## Calculated change in volume per atom and density of states near the Fermi level of point defects in crystals that contain gallium

Calculated values (PBEsol, GPAW 26.7.0) of the change in volume per atom and density of states near the Fermi level for 15 point defects in crystals that contain gallium follow.

<table>
<tr><th>crystal</th><th>crystal structure</th><th>defect</th><th>change in volume (%)</th><th>DOS within 0.4 eV of the Fermi level (states/eV per atom)</th></tr>
<tr><td>Ga3Ir</td><td>P4_2/mnm</td><td>25% Mn</td><td>−2.10</td><td>0.31</td></tr>
<tr><td>Al2GaAs3</td><td>C2/m</td><td>Be-doped, cell of 30 atoms</td><td>−1.47</td><td>0.43</td></tr>
<tr><td>LiGaAg2</td><td>Heusler</td><td>Si-doped, cell of 32 atoms</td><td>−0.39</td><td>0.26</td></tr>
<tr><td>GaIn2Te2Se</td><td>P3m1</td><td>Si-doped, cell of 24 atoms</td><td>−0.32</td><td>0.42</td></tr>
<tr><td>Zr3Ga2</td><td>P4/mbm</td><td>Ge-doped, cell of 30 atoms</td><td>−0.26</td><td>1.00</td></tr>
<tr><td>Ga2SbAs</td><td>R3m</td><td>Ge-doped, cell of 28 atoms</td><td>−0.19</td><td>0.13</td></tr>
<tr><td>Zr10AlGaSn6</td><td>P-31m</td><td>5% Hf</td><td>−0.11</td><td>0.62</td></tr>
<tr><td>GaMo3</td><td>Pm-3n</td><td>Ge-doped, cell of 32 atoms</td><td>−0.03</td><td>0.46</td></tr>
<tr><td>GaInSe2</td><td>P4/mmm</td><td>25% Si</td><td>−0.01</td><td>0.36</td></tr>
<tr><td>Ga2Cu</td><td>P4/mmm</td><td>12.5% Pt, −0.75% biaxial strain in the (001) plane</td><td>0.79</td><td>0.26</td></tr>
<tr><td>GaMo2C</td><td>P6_3/mmc</td><td>25% Sn, +1.2% biaxial strain in the (0001) plane</td><td>1.54</td><td>0.61</td></tr>
<tr><td>Ti4AlGaC2</td><td>P-6m2</td><td>Si-doped, cell of 32 atoms</td><td>3.33</td><td>0.43</td></tr>
<tr><td>Al3GaNi4</td><td>P4/mmm</td><td>16.7% In</td><td>3.40</td><td>0.44</td></tr>
<tr><td>MnGa</td><td>P4/mmm</td><td>25% Mo, +1.5% biaxial strain in the (001) plane</td><td>5.31</td><td>0.57</td></tr>
<tr><td>Li2GaAu</td><td>F-43m</td><td>25% Pb</td><td>5.50</td><td>0.27</td></tr>
</table>

Here change in volume per atom and density of states near the Fermi level vary without a clear connection. Change in volume per atom ranges from −2.10 % for Ga3Ir with 25% Mn to 5.50 % for Li2GaAu with 25% Pb.